**Computed elastic constant C12 and volume per atom across crystals that contain carbon**

So far, 12 crystals that contain carbon have been calculated with PET-OMat-S in UPET, and their elastic constant C12 and volume per atom are listed in the table. Only the mean atomic mass does not come from the calculations, since it follows directly from the formula.

| crystal | C12 (GPa) | volume per atom (Å³) | mean atomic mass (u) |
|---|---|---|---|
| HfAlC2 (P4/mmm) | 97 | 11.5 | 57.37 |
| HfTiTa2Nb2C6 (P3m1) | 149 | 11.3 | 70.51 |
| TaNbCN (P6_3mc) | 148 | 11.4 | 74.97 |
| Sn5C3 (P-43m) | 59 | 21.0 | 78.70 |
| Hf5VC4 (P-3m1) | 76 | 14.5 | 99.14 |
| VTlSnC (P3m1) | 39 | 21.1 | 96.51 |
| Ti2Fe4GeC (R-3m) | 153 | 11.0 | 50.47 |
| GeSn2C (P6_3mc) | 42 | 22.8 | 80.52 |
| ScWC2 (P6_3/mmc) | 99 | 11.2 | 63.20 |
| Zr3Hf3C2N2 (R-3) | 121 | 14.7 | 86.12 |
| Mn2GaFeC (P4/mmm) | 58 | 10.9 | 49.49 |
| CrW3CN3 (P3m1) | 196 | 9.9 | 82.19 |

At 196 GPa, the elastic constant C12 of CrW3CN3 is the highest in the set, while VTlSnC comes lowest with 39 GPa. Crystals with a larger volume per atom mostly have a lower elastic constant C12, though not in every case. The trend does not hold for Zr3Hf3C2N2 and Mn2GaFeC. Although Zr3Hf3C2N2 has the larger volume per atom (14.7 Å³ against 10.9 Å³), its elastic constant C12 is higher: 121 GPa against 58 GPa. Of the crystals listed, 3 contain tin. Their mean elastic constant C12 is 47 GPa, while the remaining ones average 122 GPa.